Calculated minimum direct gap and effective hole mass of crystals that contain niobium

All values in the table were calculated with mBJ using VASP. They cover the minimum direct gap and effective hole mass of 9 crystals that contain niobium. All calculations start from structures previously relaxed with PBEsol.

```json
[
  {"crystal": "LiTaNbHO6 (R3)", "minimum direct gap (eV)": 4.07, "hole mass (mₑ)": 1.995},
  {"crystal": "NaLiNb2O6 (R3)", "minimum direct gap (eV)": 3.90, "hole mass (mₑ)": 3.342},
  {"crystal": "MgTaNbO6 (P4_2nm)", "minimum direct gap (eV)": 3.45, "hole mass (mₑ)": 2.198},
  {"crystal": "YNbO4 (Cmmm)", "minimum direct gap (eV)": 3.40, "hole mass (mₑ)": 2.721},
  {"crystal": "ScNbO4 (Cmmm)", "minimum direct gap (eV)": 3.12, "hole mass (mₑ)": 2.377},
  {"crystal": "Sr2NbBiO6 (I4/m)", "minimum direct gap (eV)": 2.67, "hole mass (mₑ)": 0.444},
  {"crystal": "Ba2ScNbO6 (Amm2)", "minimum direct gap (eV)": 2.29, "hole mass (mₑ)": 1.957},
  {"crystal": "NbBiO4 (Cmmm)", "minimum direct gap (eV)": 1.99, "hole mass (mₑ)": 0.403},
  {"crystal": "NbAsO4 (Cmmm)", "minimum direct gap (eV)": 0.86, "hole mass (mₑ)": 1.015}
]
```

NaLiNb2O6 has the largest effective hole mass in the table (3.342 mₑ), and NbBiO4 has the smallest effective hole mass (0.403 mₑ). Across the table, effective hole mass and minimum direct gap largely rise together. YNbO4 and LiTaNbHO6 do not follow this: YNbO4 has the larger effective hole mass (2.721 mₑ against 1.995 mₑ), but its minimum direct gap is smaller (3.40 eV against 4.07 eV). LiTaNbHO6 and Ba2ScNbO6 are close in effective hole mass, at 1.995 mₑ and 1.957 mₑ, yet their minimum direct gap differs markedly, 4.07 eV for LiTaNbHO6 and 2.29 eV for Ba2ScNbO6.